### Calculated distance to the site's neighbours and change in volume per atom for point defects in crystals that contain arsenic

For 17 point defects in crystals that contain arsenic, distance to the site's neighbours and change in volume per atom were calculated with MACE-MPA-0, using MACE. The results are collected below.

| crystal | crystal structure | defect | mean distance to neighbours (Å) | change in volume (%) |
|---|---|---|---|---|
| Al8As5P3 | Cm | C-doped, cell of 32 atoms | 2.0199 | -3.3 |
| MgSiAs2 | I-42d | P-doped, cell of 32 atoms | 2.4289 | -0.8 |
| GaIn5As3N3 | P31m | P-doped, cell of 36 atoms | 2.4775 | -0.6 |
| BaCo2As2 | I4/mmm | 25% Zn | 2.4787 | 2.7 |
| Cu3AsSe4 | I-42m | Zn-doped, cell of 32 atoms | 2.4800 | 1.4 |
| AlGa4As5 | I-4 | S-doped, cell of 30 atoms | 2.5004 | -1.0 |
| Al3AsP2 | C222 | 12.5% Se | 2.5397 | 0.6 |
| RuSbAs | Pmn2_1 | 12.5% Mn, −1% biaxial strain in the (010) plane | 2.5482 | -0.2 |
| AlIn2As3 | P3m1 | Ge-doped, cell of 24 atoms | 2.6402 | 1.5 |
| AlIn5As4P2 | Pmm2 | Sn-doped, cell of 24 atoms | 2.6606 | 0.1 |
| In3SbAs2 | Pm | Cd-doped, cell of 24 atoms | 2.7257 | -0.4 |
| GaInSbAs | P3m1 | 25% Sn, +0.5% biaxial strain in the (0001) plane | 2.7428 | 0.3 |
| AlInAs2 | I-42d | 10% Pb | 2.7809 | 0.7 |
| Ga3InAs3P | Pm | Te-doped, cell of 32 atoms | 2.7813 | 1.3 |
| MnCuAs | Pnma | Pt-doped, cell of 24 atoms | 2.8112 | 1.1 |
| SrCd2As2 | P-3m1 | Sc-doped, +1.2% biaxial strain in the (0001) plane, cell of 30 atoms | 2.9930 | -2.4 |
| Mg2CdAs2 | P-4m2 | 25% Ag | 3.1042 | -0.5 |

No crystal in the table exceeds the distance to the site's neighbours of Mg2CdAs2 with 25% Ag, 3.1042 Å, and none falls below that of C-doped Al8As5P3, 2.0199 Å. Compared crystal by crystal, distance to the site's neighbours and change in volume per atom follow no recognizable pattern. BaCo2As2 with 25% Zn and S-doped AlGa4As5 have nearly the same distance to the site's neighbours (2.4787 Å and 2.5004 Å) but clearly different changes in volume per atom (2.7 % and -1.0 %).